## Densities of states near the Fermi level in a set of crystals of space group P2/m

For 17 crystals of space group P2/m, the densities of states near the Fermi level were calculated with LDA (VWN) using FLEUR MaX-R8.1, and the results are given below. All structures used here had first been relaxed with rev-vdW-DF2. The mean atomic mass in the table is not a calculated result but follows directly from the formula.

```
crystal    DOS within 0.2 eV of the Fermi level (states/eV per atom)  mean atomic mass (u)
VPtS4                                                           0.43                 62.38
PtWS4                                                           0.48                 84.53
PtReS4                                                          0.55                 84.92
WSnSe2S2                                                        0.41                 87.44
MoSnSe4                                                         0.55                 88.42
CuWSe4                                                          0.48                 93.88
TaMoSe4                                                         0.53                 98.80
HfPdSe4                                                         0.29                100.13
VCrTe4                                                          0.78                102.22
WSnSe4                                                          0.39                103.07
TaReSe4                                                         0.33                113.84
TaPtSe4                                                         0.55                115.32
TaPtTe2S2                                                       0.55                115.89
WPbSe4                                                          0.35                117.82
TaCrTe4                                                         0.45                123.89
PtMoTe4                                                         0.68                133.57
PtWTe4                                                          0.63                148.22
```

The mean atomic mass does not follow the density of states near the Fermi level in any clear way for these crystals.